### Computed density, Debye temperature and longitudinal speed of sound for crystals of three elements

We calculated the density, Debye temperature and longitudinal speed of sound of 15 crystals of three elements with PET-OMat-S, running the calculations in UPET. The table gathers the results.

| crystal | structure | density (g/cm³) | elastic Debye temperature (K) | longitudinal speed of sound (km/s) |
|---|---|---|---|---|
| Li18Si3Pb5 | P3m1 | 4.380 | 247.8 | 3.50 |
| TiCrSb2 | P-3m1 | 6.698 | 296.3 | 4.44 |
| Nb3IrSi4 | Pm | 7.967 | 361.2 | 5.74 |
| Co3Cu3W2 | Amm2 | 12.470 | 362.6 | 5.06 |
| Ti2ZnPd | P4mm | 7.085 | 363.3 | 5.25 |
| Si8GeSn3 | P31m | 3.729 | 378.4 | 5.65 |
| TaCo2Ag | P4/mmm | 12.363 | 380.6 | 5.14 |
| RuMoGe2 | P2_1 | 9.383 | 385.5 | 5.43 |
| Ta3VC2 | P3m1 | 12.927 | 400.3 | 5.34 |
| Fe3Ni5Pt2 | C2/m | 12.113 | 443.9 | 5.79 |
| GaNi9Ge2 | P-3m1 | 9.043 | 450.4 | 5.74 |
| MnFeCo2 | P4/mmm | 8.104 | 486.0 | 5.87 |
| HfTiN2 | P2/m | 9.825 | 571.2 | 6.72 |
| Li8TaO6 | R-3 | 4.156 | 572.2 | 6.43 |
| NbVP2 | Imm2 | 5.780 | 573.3 | 7.27 |

For Debye temperature, the table runs from 247.8 K for Li18Si3Pb5 up to 573.3 K for NbVP2. A crystal with a higher Debye temperature will, more often than not, also have a higher longitudinal speed of sound. TaCo2Ag and Nb3IrSi4 run against this tendency. TaCo2Ag has the higher Debye temperature of the two (380.6 K and 361.2 K), while its longitudinal speed of sound is lower (5.14 km/s and 5.74 km/s). A second case worth looking at involves Ta3VC2 and Si8GeSn3. Here Ta3VC2 has the higher Debye temperature, with 400.3 K against 378.4 K for Si8GeSn3. Its longitudinal speed of sound, however, is lower, at 5.34 km/s compared with 5.65 km/s for Si8GeSn3. Group the crystals by whether they contain silicon. The 3 that do have a mean Debye temperature of 329.1 K, the others one of 440.5 K.